## Computed mean nearest-neighbour distance and surface energy for films with (11-20) faces

The following table gives calculated mean nearest-neighbour distance and surface energy for 14 films with (11-20) faces. The calculations used SevenNet-0+D3(BJ) and were carried out in SevenNet 0.13.0.

| crystal | crystal structure | film | mean nearest-neighbour distance (Å) | surface energy (J/m²) |
|---|---|---|---|---|
| ScAlInN3(11-20) | P3m1 | 4.7 Å | 2.04 | 2.4 |
| LiAlO2(11-20) | R-3m | 8.4 Å | 1.88 | 2.4 |
| Al2O3(11-20) | R-3 | 7.2 Å | 1.81 | 2.0 |
| NaRhO2(11-20) | R-3m | 4.7 Å | 2.09 | 1.6 |
| MgSnN2(11-20) | P3m1 | 5.2 Å | 2.02 | 1.5 |
| MgZnO2(11-20) | P3m1 | 6.5 Å | 1.92 | 1.4 |
| LiNbO3(11-20) | R3c | 7.8 Å | 1.90 | 1.3 |
| LiBiO3(11-20) | R-3c | 5.5 Å | 1.99 | 1.2 |
| GaAlP2(11-20) | P3m1 | 9.6 Å | 2.34 | 1.0 |
| BaCaS2(11-20) | R-3m | 6.3 Å | 2.87 | 1.0 |
| Zn5Te2Se2S(11-20) | R3m | 4.1 Å | 2.42 | 0.4 |
| MgHgTe2(11-20) | R3m | 9.2 Å | 2.75 | 0.4 |
| HgCdSe2(11-20) | P3m1 | 8.8 Å | 2.62 | 0.3 |
| Cs2O(11-20) | R-3m | 10.3 Å | 2.67 | 0.3 |

In most rows, a larger mean nearest-neighbour distance is paired with a lower surface energy. Treat this as a tendency, not a rule. ScAlInN3(11-20) and LiNbO3(11-20) go against this tendency. The mean nearest-neighbour distance of ScAlInN3(11-20) (2.04 Å) is larger than that of LiNbO3(11-20) (1.90 Å), yet its surface energy (2.4 J/m²) is higher than the surface energy of LiNbO3(11-20) (1.3 J/m²). Of the crystals listed, BaCaS2(11-20) has the largest mean nearest-neighbour distance (2.87 Å) and Al2O3(11-20) has the smallest mean nearest-neighbour distance (1.81 Å).